## Calculated surface energy, band gap and electron affinity of films with (11-20) faces that contain bromine

Calculations with PBE in Quantum ESPRESSO give the surface energy, band gap and electron affinity of 7 films with (11-20) faces that contain bromine, collected in the table.

| crystal | crystal structure | film | surface energy (J/m²) | band gap (eV) | electron affinity (eV) |
|---|---|---|---|---|---|
| Cu3Ag2BrCl4(11-20) | R3m | 7.9 Å | -0.04 | 1.2 | 4.16 |
| LiCuHBr(11-20) | R3m | 3.8 Å | 0.05 | 2.9 | 2.35 |
| ZnHgBiBr(11-20) | P3m1 | 7.0 Å | 0.07 | 0.7 | 4.07 |
| CsKBr2(11-20) | R-3m | 7.4 Å | 0.18 | 3.5 | 1.71 |
| Li4BrCl3(11-20) | R-3m | 7.4 Å | 0.24 | 4.7 | 1.84 |
| K5BrCl4(11-20) | R-3m | 9.1 Å | 0.24 | 4.0 | 1.58 |
| Sr2IBrCl2(11-20) | R3m | 7.2 Å | 0.26 | 3.7 | 2.12 |

At the extremes of electron affinity lie Cu3Ag2BrCl4(11-20), with 4.16 eV, and K5BrCl4(11-20), with 1.58 eV. A larger band gap mostly goes with a smaller electron affinity. Compared with ZnHgBiBr(11-20), Cu3Ag2BrCl4(11-20) has a larger band gap, 1.2 eV against 0.7 eV, and nevertheless a larger electron affinity, 4.16 eV against 4.07 eV.